Calculations with PBEsol in the unnamed code gave the transverse speed of sound, Fermi velocity and electron–phonon coupling constant of 10 crystals of space group R3m, which are listed in the table.

| crystal | transverse speed of sound (km/s) | mean Fermi velocity (×10⁵ m/s) | electron–phonon coupling λ |
|---|---|---|---|
| HfTiC | 2.99 | 3.261 | 0.349 |
| TaMoN | 2.55 | 4.067 | 0.712 |
| V2GeC | 4.16 | 3.167 | 0.400 |
| NbVCS | 4.12 | 3.529 | 0.380 |
| Ti2SiN | 5.11 | 5.333 | 0.223 |
| WMoC | 3.27 | 5.881 | 0.446 |
| V2AlC | 5.27 | 3.241 | 0.273 |
| TaVC2 | 2.90 | 3.437 | 0.555 |
| Ta2GaC | 3.11 | 5.443 | 0.385 |
| Ti2GaN | 4.48 | 3.396 | 0.277 |

The transverse speed of sound was highest for V2AlC, with 5.27 km/s, and lowest for TaMoN, with 2.55 km/s. Crystals with a higher transverse speed of sound mostly had a smaller electron–phonon coupling constant. V2GeC (transverse speed of sound 4.16 km/s, electron–phonon coupling constant 0.400) and HfTiC (transverse speed of sound 2.99 km/s, electron–phonon coupling constant 0.349) did not fit: the crystal with the higher transverse speed of sound had the larger electron–phonon coupling constant. For the 3 entries that contain tantalum, the mean transverse speed of sound came to 2.85 km/s. For the others it came to 4.20 km/s.